# Product of resistivity and mean free path, Drude plasma energy and density of states near the Fermi level of crystals that contain hafnium

This entry lists 12 crystals that contain hafnium together with their product of resistivity and mean free path, Drude plasma energy and density of states near the Fermi level, which I obtained from PBEsol calculations in the unnamed code.

```
crystal           resistivity × mean free path (×10⁻¹⁶ Ω m²)  Drude plasma energy (eV)  DOS within 0.2 eV of the Fermi level (states/eV per atom)
HfTaNb2C2 (P3m1)                                       15.71                      3.10                                                       0.68
HfNbVN3 (I4mm)                                          6.87                      6.62                                                       0.54
HfTiN (Pmn2_1)                                         14.31                      3.69                                                       0.45
HfTaVC2 (R3m)                                          20.23                      2.65                                                       0.40
HfTiN2 (P4/mmm)                                         6.26                      7.97                                                       0.39
ZrHfAl4 (F-43m)                                        57.36                      1.66                                                       0.36
ZrHfN2 (R3m)                                           12.53                      5.18                                                       0.34
HfAl3 (I4/mmm)                                         15.15                      4.83                                                       0.32
HfTaCN (P4/mmm)                                         7.35                      7.99                                                       0.31
Hf3CN2 (Immm)                                           9.26                      7.23                                                       0.26
ZrHf2C3 (I4/mmm)                                       31.88                      3.19                                                       0.14
ZrHfSiN3 (I4mm)                                        20.19                      4.42                                                       0.13
```

Of all entries, ZrHfAl4 comes out with the largest product of resistivity and mean free path (57.36 ×10⁻¹⁶ Ω m²), while HfTiN2 has the smallest (6.26 ×10⁻¹⁶ Ω m²). As a rule, a larger product of resistivity and mean free path goes with a lower Drude plasma energy in this table. Compare HfAl3 with HfTiN: the first has the larger product of resistivity and mean free path (15.15 ×10⁻¹⁶ Ω m² against 14.31 ×10⁻¹⁶ Ω m²) and still the higher Drude plasma energy (4.83 eV against 3.69 eV).